For 7 lithium interstitials in crystals that contain oxygen, the following table gives the density of states near the Fermi level, maximum atomic spin moment and defect formation energy as calculated with PBEsol in VASP.

```
crystal,crystal structure,defect,DOS within 0.4 eV of the Fermi level (states/eV per atom),max. spin moment of an atom (μB),defect formation energy (eV)
Fe2O3,R-3c,"Li interstitial, cell of 41 atoms",0.736,0.902,-1.09
NiAuO2,P6_3/mmc,"Li interstitial, cell of 33 atoms",0.517,0.894,-0.58
CoNiO3,R-3,"Li interstitial, cell of 41 atoms",0.508,0.857,-1.73
VO2,P4_2/mnm,"Li interstitial, cell of 25 atoms",0.491,1.184,-1.61
Cr3WO8,Cmmm,"Li interstitial, cell of 25 atoms",0.297,2.556,-1.52
Cr2FeO4,spinel,"Li interstitial, cell of 29 atoms",0.259,3.200,-0.11
Mg6ZnCrO8,P4/mmm,"Li interstitial, cell of 33 atoms",0.091,3.474,4.01
```

If you sort the crystals by maximum atomic spin moment, the density of states near the Fermi level generally falls as you go, if not at every single step. The Li interstitial in Fe2O3 goes against this: its maximum atomic spin moment is larger than that of the Li interstitial in CoNiO3 (0.902 μB against 0.857 μB), yet its density of states near the Fermi level is higher (0.736 states/eV per atom against 0.508 states/eV per atom). On average, the density of states near the Fermi level is 0.216 states/eV per atom for the 3 crystals that contain chromium and 0.563 states/eV per atom for the rest. The density of states near the Fermi level ranges from 0.091 states/eV per atom for the Li interstitial in Mg6ZnCrO8 up to 0.736 states/eV per atom for the Li interstitial in Fe2O3. We treat the defects as neutral, with energies given for exchange of atoms with the pure elements.